Table lists 12 crystals of two elements with bulk modulus and band gap, calculated with rVV10 in the unnamed plane-wave code.

```
crystal            bulk modulus (GPa)  band gap (eV)
CO2 (Pa-3)                         11            6.5
GeI2 (R-3m)                        19            1.9
CdI2 (CdI2 type)                   21            2.0
GeS (Pnma)                         31            1.3
BiTe (P-3m1)                       35            0.0
GeSe2 (CdI2 type)                  36            0.0
SbTe (P-3m1)                       37            0.0
SnS (NiAs type)                    52            0.0
Ta5Te2 (I4/mmm)                    68            0.0
NiO (P4/nmm)                       87            0.0
ThS (rock salt)                   114            0.0
ZrN (rock salt)                   242            0.0
```

The highest bulk modulus belongs to ZrN (242 GPa) and the lowest to CO2 (11 GPa). In most rows a higher bulk modulus goes with a smaller band gap. Exception: CdI2 has the higher bulk modulus (21 GPa vs 19 GPa for GeI2), but its band gap is larger (2.0 eV vs 1.9 eV).